### A table of computed density and lattice parameter a for crystals with the fluorite structure

The table lists 9 crystals with the fluorite structure with their density and lattice parameter a. We calculated these values with PBE, using VASP. The mean atomic mass column requires no calculation. The formula alone determines it.

| crystal | density (g/cm³) | mean atomic mass (u) | a (Å) |
|---|---|---|---|
| CsP2 | 3.08 | 64.95 | 7.49 |
| PtS2 | 8.10 | 86.40 | 5.97 |
| RbY2 | 3.24 | 87.76 | 8.14 |
| MnCd2 | 6.79 | 93.25 | 6.49 |
| PtSe2 | 9.43 | 117.67 | 6.29 |
| TlRu2 | 11.40 | 135.51 | 6.19 |
| GaW2 | 13.76 | 145.80 | 5.96 |
| PtTe2 | 9.64 | 150.09 | 6.77 |
| GaIr2 | 15.39 | 151.39 | 5.81 |

A larger lattice parameter a usually goes with a lower density in this set. Compare PtTe2 with PtS2. The lattice parameter a is larger for PtTe2 (6.77 Å against 5.97 Å). The density is higher for PtTe2 (9.64 g/cm³ against 8.10 g/cm³). A similar lattice parameter a does not imply a similar density here. PtS2 and GaW2 have lattice parameters a of 5.97 Å and 5.96 Å but densities of 8.10 g/cm³ and 13.76 g/cm³.